This table covers 7 crystals of space group R3m. Its columns give the density of states near the Fermi level, density and volume per atom, computed with PBEsol using VASP 6.6.1. The mean atomic mass is not a calculated result. It follows directly from the formula.

| crystal | DOS within 0.2 eV of the Fermi level (states/eV per atom) | mean atomic mass (u) | density (g/cm³) | volume per atom (Å³) |
|---|---|---|---|---|
| CoNiPt2Si2 | 0.33 | 93.99 | 11.603 | 13.5 |
| HfTaSiC | 0.56 | 99.88 | 11.481 | 14.4 |
| NiSnSb2 | 0.63 | 105.23 | 6.333 | 27.6 |
| Li2Ga2CdSn | 0.36 | 64.07 | 5.188 | 20.5 |
| B5As4N | 0.03 | 36.77 | 5.019 | 12.2 |
| Si4Ge2SnC3 | 0.16 | 41.23 | 4.500 | 15.2 |
| Al2GaAs2N5 | 0.36 | 34.36 | 4.421 | 12.9 |

The mean atomic mass and the density of states near the Fermi level tend to move together. A higher mean atomic mass usually comes with a higher density of states near the Fermi level. There can be exceptions. Si4Ge2SnC3 and Al2GaAs2N5 break the pattern. The mean atomic mass of Si4Ge2SnC3 is higher: 41.23 u against 34.36 u. But its density of states near the Fermi level is lower: 0.16 states/eV per atom against 0.36 states/eV per atom. In the table, NiSnSb2 has the highest density of states near the Fermi level. That value is 0.63 states/eV per atom. At the other end sits B5As4N, with 0.03 states/eV per atom.